Computed band gap and ionisation energy for a set of films that contain sulfur

Using VASP at the TPSS level, we have calculated the band gap and ionisation energy of 8 films that contain sulfur. The results are collected in the table below. The calculations employ structures relaxed in advance with r2SCAN.

```
crystal         crystal structure    film  band gap (eV)  ionisation energy (eV)
ThSO(100)                  P4/nmm   3.9 Å            3.5                    6.56
Pb5Se2S3(010)                Immm  12.2 Å            1.3                    4.45
Zn3SeS2(11-20)               P3m1   5.8 Å            2.4                    5.90
K2S(111)             antifluorite  12.7 Å            2.3                    3.17
CdPb2S3(100)                 Immm   8.0 Å            1.5                    4.62
BeS(10-10)               wurtzite  17.7 Å            3.6                    6.41
CsCSN(100)                   Pnma   4.1 Å            4.5                    5.88
Mg2SeS(100)                  Pmmn   7.5 Å            1.9                    5.21
```

In broad terms, the band gap tends to be larger where the ionisation energy is higher. ThSO(100) and CsCSN(100) run counter to this tendency. The ionisation energy of ThSO(100) (6.56 eV) exceeds that of CsCSN(100) (5.88 eV), whereas the band gap of ThSO(100) (3.5 eV) is smaller than that of CsCSN(100) (4.5 eV).